This entry records Fermi velocity and lattice parameter a of 14 crystals of the NiAs type. The values were calculated with PBE, using VASP.

| crystal | mean Fermi velocity (×10⁵ m/s) | a (Å) |
|---|---|---|
| VAs | 2.1 | 3.28 |
| VC | 2.7 | 2.91 |
| TiAl | 3.0 | 2.89 |
| FeSi | 3.8 | 2.75 |
| NbC | 4.1 | 3.15 |
| HfP | 4.4 | 3.64 |
| TaC | 4.7 | 3.13 |
| TcN | 5.4 | 2.81 |
| GaP | 7.1 | 3.62 |
| InBi | 7.7 | 4.33 |
| GaSe | 8.0 | 3.84 |
| GaSb | 9.0 | 4.00 |
| ZnAu | 10.6 | 4.03 |
| GaSn | 10.9 | 4.41 |

The lattice parameter a ranged from 2.75 Å for FeSi to 4.41 Å for GaSn. On the whole, a higher Fermi velocity went with a larger lattice parameter a in this table. TcN and VAs did not fit the tendency. TcN had the higher Fermi velocity, 5.4 ×10⁵ m/s against 2.1 ×10⁵ m/s, and still the smaller lattice parameter a, 2.81 Å against 3.28 Å.